# A computational survey of band gaps in crystals that contain nitrogen

I calculated the band gaps of 9 crystals that contain nitrogen with non-SCC DFTB+LJ in DFTB+ and list the results in the table below. The geometries come from an earlier relaxation with rev-vdW-DF2, not from the method used for the properties. Note on the mass column: these values follow from the formulas and were not computed.

| crystal | structure | band gap (eV) | mean atomic mass (u) |
|---|---|---|---|
| BN | P-6m2 | 3.93 | 12.4 |
| BN | NiAs type | 2.88 | 12.4 |
| BN | rock salt | 2.81 | 12.4 |
| BN | zinc blende | 9.51 | 12.4 |
| BN | wurtzite | 9.37 | 12.4 |
| BN | Fmm2 | 3.72 | 12.4 |
| BN | R3m | 3.94 | 12.4 |
| BN | P6_3/mmc | 3.40 | 12.4 |
| BN | WC type | 0.00 | 12.4 |

No consistent trend links the band gap to the mean atomic mass among these crystals. BN (zinc blende) shows the largest band gap in the table, 9.51 eV, while BN (WC type) shows the smallest, 0.00 eV.